# Crystals of four elements: calculated maximum zone-centre phonon frequency without LO shift, elastic constant C33, elastic constant C44 and elastic constant C12

The table below lists the maximum zone-centre phonon frequency without LO shift, elastic constant C33, elastic constant C44 and elastic constant C12 of 12 crystals of four elements, all calculated with MACE-MPA-0+D3(BJ) in MACE.

| crystal | structure | max. phonon at Γ, no LO shift (cm⁻¹) | C33 (GPa) | C44 (GPa) | C12 (GPa) |
|---|---|---|---|---|---|
| InCdSbS | R3m | 268.6 | 89.83 | 13 | 38.0 |
| Mg2Cd4SeS5 | P3m1 | 365.9 | 87.98 | 11 | 45.8 |
| La2MnCdO6 | R-3 | 604.0 | 219.78 | 17 | 126.7 |
| Hf2BrN2Cl | R3m | 598.4 | 39.99 | 12 | 91.3 |
| AlFeBi2O6 | R3 | 609.1 | 164.55 | 50 | 112.1 |
| TiSn3Se5S3 | P3m1 | 319.2 | 28.41 | 9 | 37.7 |
| AlGaIn3Sb5 | R3m | 300.5 | 88.86 | 17 | 33.8 |
| Al4SbAs2P | P3m1 | 439.2 | 161.68 | 30 | 62.1 |
| Sc2GaInSe6 | P-3m1 | 330.6 | 108.35 | 15 | 83.0 |
| Ga4SbAsP2 | P-42m | 342.0 | 112.22 | 51 | 55.5 |
| ScSb3Te4Se2 | R3m | 228.4 | 43.64 | 19 | 20.3 |
| GaInSeS | P-6m2 | 302.0 | 32.16 | 10 | 28.4 |

Across the table, the maximum zone-centre phonon frequency without LO shift was generally higher for crystals whose elastic constant C12 was higher. The tendency did not hold for InCdSbS and GaInSeS. Although the elastic constant C12 of InCdSbS was higher (38.0 GPa, compared with 28.4 GPa), its maximum zone-centre phonon frequency without LO shift came out lower (268.6 cm⁻¹, compared with 302.0 cm⁻¹). A mean elastic constant C12 of 37.5 GPa was found for the 4 crystals that contain sulfur, and one of 73.1 GPa for all others. Of the crystals in the table, La2MnCdO6 had the highest elastic constant C12, at 126.7 GPa, and ScSb3Te4Se2 the lowest elastic constant C12, at 20.3 GPa.